# Computed Drude plasma energy, product of resistivity and mean free path and density of states near the Fermi level for a set of crystals that contain molybdenum

The table below collects the calculated Drude plasma energy, product of resistivity and mean free path and density of states near the Fermi level of 6 crystals that contain molybdenum, obtained with LDA in SIESTA. All structures had first been relaxed with PBEsol.

```
crystal,Drude plasma energy (eV),resistivity × mean free path (×10⁻¹⁶ Ω m²),DOS within 0.2 eV of the Fermi level (states/eV per atom)
MoSiGe (I4mm),2.33,52.2,0.135
NbMoN2 (Pmm2),4.96,10.6,0.382
NbWMo2 (Cmmm),7.34,8.3,0.451
MoSiC2 (P-4m2),5.44,8.0,0.662
TaNbMo2 (Cmmm),7.82,6.9,0.634
WMoN2 (Pmm2),7.08,6.2,0.518
```

The Drude plasma energy ranges from 2.33 eV for MoSiGe to 7.82 eV for TaNbMo2. Broadly, the Drude plasma energy and the product of resistivity and mean free path move in opposite directions, with some exceptions. For NbWMo2, the Drude plasma energy of 7.34 eV exceeds the 5.44 eV of MoSiC2, yet its product of resistivity and mean free path is larger, 8.3 ×10⁻¹⁶ Ω m² against 8.0 ×10⁻¹⁶ Ω m², contrary to the trend. The 3 crystals that contain niobium have a mean Drude plasma energy of 6.71 eV, the others one of 4.95 eV.